Using GPAW 26.7.0 with PBEsol, we computed the lattice parameter c and mean nearest-neighbour distance of 11 crystals with the hcp structure, and the table reports the results.

```
crystal  c (Å)  mean nearest-neighbour distance (Å)
Mn        3.97                                2.441
Cs        8.78                                5.341
Re        4.44                                2.731
V         4.63                                2.587
Rh        4.35                                2.673
Bi        5.75                                3.466
Hf        5.00                                3.099
Cr        4.39                                2.461
La        5.99                                3.654
Al        4.68                                2.832
Ta        5.08                                2.871
```

The mean nearest-neighbour distance ranges from 2.441 Å for Mn to 5.341 Å for Cs. The mean nearest-neighbour distance and the lattice parameter c broadly rise together: a larger mean nearest-neighbour distance usually goes with a larger lattice parameter c. Compared with V, Re has a larger mean nearest-neighbour distance (2.731 Å versus 2.587 Å) but a lattice parameter c that is smaller (4.44 Å versus 4.63 Å), contrary to the general tendency.